Calculations with PBE in Quantum ESPRESSO provide the defect formation energy and maximum gap near the Fermi level of the 12 zinc vacancies compiled below.

| crystal | crystal structure | defect | defect formation energy (eV) | max. gap near the Fermi level (eV) |
|---|---|---|---|---|
| ZnCd2HgSe4 | P3m1 | Zn vacancy, cell of 31 atoms | 2.90 | 0.3 |
| ZnCo2S4 | spinel | Zn vacancy, cell of 27 atoms | 2.01 | 0.4 |
| ZnO | rock salt | Zn vacancy, cell of 31 atoms | 1.12 | 0.9 |
| Zn4Te2SeS | Amm2 | Zn vacancy (next to 2 S and 2 Te), cell of 31 atoms | 2.28 | 1.0 |
| Zn5Se4S | R3m | Zn vacancy (site 5 of 5), cell of 29 atoms | 3.15 | 1.1 |
| ZnSe | wurtzite | Zn vacancy, +2% biaxial strain in the (0001) plane, cell of 35 atoms | 1.93 | 1.1 |
| MgZn4O5 | R-3m | Zn vacancy (site 1 of 2), cell of 39 atoms | 4.30 | 1.3 |
| Zn2SeS | P3m1 | Zn vacancy (site 2 of 6), cell of 35 atoms | 3.89 | 1.4 |
| ZnAl2Se4 | I-4 | Zn vacancy, cell of 34 atoms | 3.27 | 1.9 |
| ZnS | R3m | Zn vacancy (site 5 of 5), cell of 29 atoms | 4.13 | 1.9 |
| ZnGeCl6 | – | Zn vacancy, sheet, cell of 31 atoms | 5.17 | 2.4 |
| Mg3ZnO4 | P-42m | Zn vacancy, −1% biaxial strain in the (001) plane, cell of 31 atoms | 6.04 | 2.7 |

- Among the entries, the highest defect formation energy belongs to the Zn vacancy in Mg3ZnO4, at 6.04 eV, and the lowest to the Zn vacancy in ZnO, at 1.12 eV.
- For the majority of entries, a larger maximum gap near the Fermi level is accompanied by a higher defect formation energy.
- The Zn vacancy in ZnSe and the Zn vacancy in ZnCd2HgSe4 run counter to this trend. The maximum gap near the Fermi level is 1.1 eV for the Zn vacancy in ZnSe and 0.3 eV for the Zn vacancy in ZnCd2HgSe4, whereas the defect formation energy is 1.93 eV and 2.90 eV, so that the defect formation energy of the Zn vacancy in ZnSe is lower despite its larger maximum gap near the Fermi level.

The defects are neutral, and their energies refer to atoms exchanged with the pure elements.